This screening covers 18 films that contain titanium. For each crystal, the density of states near the Fermi level and surface energy were computed at the PBE level using CP2K 2026.2.

| crystal | crystal structure | film | DOS within 0.2 eV of the Fermi level (states/eV per atom) | surface energy (J/m²) |
|---|---|---|---|---|
| Ti2Nb5(110) | C2/m | 9.0 Å | 1.477 | 2.121 |
| TiAl(11-20) | WC type | 8.6 Å | 0.923 | 1.502 |
| TiRu2W(110) | P4/mmm | 8.4 Å | 0.918 | 2.396 |
| TiVW2N2(100) | Imm2 | 6.3 Å | 0.739 | 2.000 |
| TiH2(111) | fluorite | 12.8 Å | 0.710 | 1.292 |
| Ti2NbN3(001) | Immm | 4.6 Å | 0.635 | 2.566 |
| TiNbInC(11-20) | P-6m2 | 6.3 Å | 0.617 | 2.132 |
| TiInAs2(11-20) | P3m1 | 8.4 Å | 0.610 | 0.218 |
| TiN(001) | rock salt | 8.4 Å | 0.564 | 1.322 |
| TiSi(100) | Pnma | 13.1 Å | 0.545 | 2.345 |
| Zr2Ti3N5(100) | C2/m | 9.0 Å | 0.517 | 2.570 |
| Ti3CN2(001) | Immm | 9.1 Å | 0.499 | 2.630 |
| ZrTiSi3Ge(100) | C2 | 8.7 Å | 0.466 | 1.498 |
| ZrTi4N5(001) | I4/m | 6.5 Å | 0.460 | 1.198 |
| Hf2TiN3(10-10) | P-3m1 | 10.9 Å | 0.376 | 2.647 |
| HfTiCN(110) | P4/mmm | 4.5 Å | 0.331 | 1.589 |
| Ti2TaC3(010) | Immm | 6.6 Å | 0.216 | 1.627 |
| TiC(001) | rock salt | 17.2 Å | 0.124 | 1.676 |

Within this set, the density of states near the Fermi level does not follow the surface energy in any evident way.